This memo covers 13 crystals of the NiAs type. Their elastic constant C33 and lattice parameter a were calculated with UPET 0.3.1 using PET-OMat-S, and the results are tabulated below.

<table>
<tr><th>crystal</th><th>C33 (GPa)</th><th>a (Å)</th></tr>
<tr><td>AuBi</td><td>111.0</td><td>4.618</td></tr>
<tr><td>PdPb</td><td>116.2</td><td>4.287</td></tr>
<tr><td>ScSe</td><td>137.7</td><td>3.863</td></tr>
<tr><td>CoBi</td><td>143.7</td><td>4.044</td></tr>
<tr><td>NiSe</td><td>158.0</td><td>3.699</td></tr>
<tr><td>PtSb</td><td>173.2</td><td>4.202</td></tr>
<tr><td>ZrTe</td><td>177.1</td><td>3.731</td></tr>
<tr><td>NiS</td><td>177.1</td><td>3.447</td></tr>
<tr><td>PtPb</td><td>191.8</td><td>4.408</td></tr>
<tr><td>IrPb</td><td>201.1</td><td>4.202</td></tr>
<tr><td>HfSe</td><td>256.1</td><td>3.446</td></tr>
<tr><td>HfN</td><td>472.1</td><td>3.155</td></tr>
<tr><td>TaN</td><td>574.0</td><td>2.913</td></tr>
</table>

On the whole, crystals with a higher elastic constant C33 have a smaller lattice parameter a. PtPb and ScSe are an exception: the elastic constant C33 of PtPb is higher (191.8 GPa against 137.7 GPa), but its lattice parameter a of 4.408 Å is larger than that of ScSe (3.863 Å). Another departure from the trend is seen with IrPb and NiSe. The elastic constant C33 of IrPb is higher than that of NiSe (201.1 GPa against 158.0 GPa), but the lattice parameter a of IrPb is larger, at 4.202 Å compared with 3.699 Å.